**Calculated band gap and density of crystals that contain lead**

The table below lists the band gap and density of 8 crystals that contain lead, all calculated with rVV10 in the unnamed code.

| crystal | structure | band gap (eV) | density (g/cm³) |
|---|---|---|---|
| Si4Ge5Pb2C | P3m1 | 0.000 | 5.48 |
| Si3SnPbC3 | P3m1 | 0.000 | 5.92 |
| Si3Sn2Pb2C3 | P3m1 | 0.000 | 6.72 |
| Cr2Pb2Te5 | P-3m1 | 0.000 | 7.16 |
| SrPbO2 | P4mm | 1.524 | 7.31 |
| PbTiO3 | P4mm | 1.889 | 7.39 |
| SnPbO2 | I-4m2 | 0.569 | 7.53 |
| SnPbO3 | P4mm | 0.811 | 8.64 |

It is useful to split the table. The 4 crystals that contain oxygen average 1.198 eV in band gap, while the others average 0.000 eV. The band gap tends to follow the density. Crystals whose density is higher mostly show a larger band gap, though not in every case. SnPbO2 is an exception: its density is higher than that of SrPbO2 (7.53 g/cm³ against 7.31 g/cm³), yet its band gap is smaller, 0.569 eV against 1.524 eV. The comparison of SnPbO3 with PbTiO3 likewise runs against the trend. The density of SnPbO3 is higher (8.64 g/cm³ versus 7.39 g/cm³), but its band gap of 0.811 eV is smaller than the 1.889 eV of PbTiO3.